## Calculated band gaps of crystals of three elements

Calculations with PBE+rVV10L, carried out in VASP 6.6.1, provide the band gaps of the 11 crystals of three elements listed below. The geometries were taken from an earlier relaxation with PBE+D3(BJ). The mean atomic mass is not a calculated result. It follows directly from the chemical formula.

```
crystal	mean atomic mass (u)	band gap (eV)
TiIN (Pmmn)	62.92	0.000
TaNb3Te8 (P3m1)	123.37	0.000
Fe2PBr (P4mm)	55.64	0.000
Mo4Te5S3 (Pm)	93.17	0.545
GaInSe2 (Cm)	85.62	0.431
ZrSeS (P3m1)	67.42	0.381
CuBiCl4 (C2/m)	69.05	0.636
Ga4Se3S (P3m1)	68.48	0.897
TaWS4 (C2/m)	82.17	0.000
NbPtS4 (P2/m)	69.37	0.000
SbBrO (P4/nmm)	72.55	1.471
```

No clear relation between band gap and mean atomic mass is apparent in this table.